This section records the density and effective electron mass calculated for 11 crystals that contain selenium. All values came from r2SCAN+D3(BJ) calculations carried out in GPAW 26.7.0.

| crystal | density (g/cm³) | electron mass (mₑ) |
|---|---|---|
| SiSn3Se4S4 (P-3m1) | 4.9 | 0.476 |
| WTeSe (P6_3mc) | 9.5 | 0.473 |
| Na4SeS (P4/mmm) | 2.4 | 0.287 |
| ZrSn3Se8 (P-3m1) | 5.7 | 0.437 |
| MoTeSe (P-3m1) | 7.3 | 0.593 |
| Ga8Te3Se3S2 (Pm) | 5.0 | 0.190 |
| AlGaCu2Se4 (I-4) | 5.2 | 0.126 |
| Na6B2Se5S (P1) | 3.1 | 1.486 |
| Ga3InSe4 (P3m1) | 5.2 | 0.135 |
| MgCd3Se2S2 (Cmm2) | 4.7 | 0.167 |
| ZrPtSe2S2 (Pm) | 6.4 | 0.393 |

The highest density in the table was that of WTeSe (9.5 g/cm³), and the lowest was that of Na4SeS (2.4 g/cm³). Knowing the effective electron mass of a crystal in this table gave little indication of its density. Averaged over the 3 crystals that contain tellurium, the density was 7.3 g/cm³, and over the remaining ones 4.7 g/cm³.